### Crystals that contain silver: mean nearest-neighbour distance, maximum atomic spin moment and density

Table of mean nearest-neighbour distance, maximum atomic spin moment and density for 7 crystals that contain silver. The calculations were done in VASP with PBEsol. The mean atomic mass doesn't depend on the calculations at all. It follows from the formula.

```
crystal     structure  mean nearest-neighbour distance (Å)  max. spin moment of an atom (μB)  mean atomic mass (u)  density (g/cm³)
PrCdAg2       Heusler                                 3.04                               2.1                 117.3              9.0
Ti3Ag5           Amm2                                 2.79                               1.0                  85.4              8.6
FeAg2GeTe4      I-42m                                 2.71                               2.7                 106.8              7.5
AlCo2Ag       Heusler                                 2.53                               0.7                  63.2              8.4
CrAgSeS           R3m                                 2.41                               2.9                  67.7              6.0
Mn6ZnAgCN        P4mm                                 2.05                               3.1                  52.9              7.9
TiZnAg2O4       P-3m1                                 2.01                               0.4                  49.1              6.7
```

PrCdAg2 comes out with the largest mean nearest-neighbour distance, 3.04 Å. The smallest mean nearest-neighbour distance belongs to TiZnAg2O4, at 2.01 Å. In most cases the crystal with the higher mean atomic mass also has the larger mean nearest-neighbour distance. Compare FeAg2GeTe4 with Ti3Ag5: mean atomic mass is 106.8 u and 85.4 u, mean nearest-neighbour distance is 2.71 Å and 2.79 Å. So FeAg2GeTe4 has the higher mean atomic mass but the smaller mean nearest-neighbour distance.